For 10 point defects in crystals that contain indium we calculated the change in volume per atom and distance to the site's neighbours with PBEsol, using the unnamed plane-wave code. The results are collected in the table below.

| crystal | crystal structure | defect | change in volume (%) | mean distance to neighbours (Å) |
|---|---|---|---|---|
| CuInS2 | I-42d | 25% Cd | 6.46 | 2.523 |
| In7As4P3 | R3 | Se-doped, cell of 28 atoms | 2.03 | 2.733 |
| Ga2In2As3N | Pm | 12.5% Sn | 1.66 | 2.617 |
| InSb | wurtzite | 12.5% Cd | −0.97 | 2.774 |
| Ga5InBAs7 | R3m | 20% Be | −4.09 | 2.305 |
| AgInTe2 | I-42d | Cd-doped, cell of 32 atoms | −0.57 | 2.798 |
| Ga3InAs4 | P-43m | Cd-doped, cell of 32 atoms | 1.02 | 2.590 |
| InNi | CsCl type | 12.5% Co | −0.35 | 2.676 |
| In2Si2O7 | C2/m | Zn-doped, cell of 33 atoms | −1.18 | 2.113 |
| In5Sb2P3 | Imm2 | As-doped, cell of 30 atoms | 0.73 | 2.642 |

The largest change in volume per atom in the table is that of CuInS2 with 25% Cd (6.46 %), and the smallest is that of Ga5InBAs7 with 20% Be (−4.09 %). For the crystals in the table, the change in volume per atom and the distance to the site's neighbours appear to be unrelated.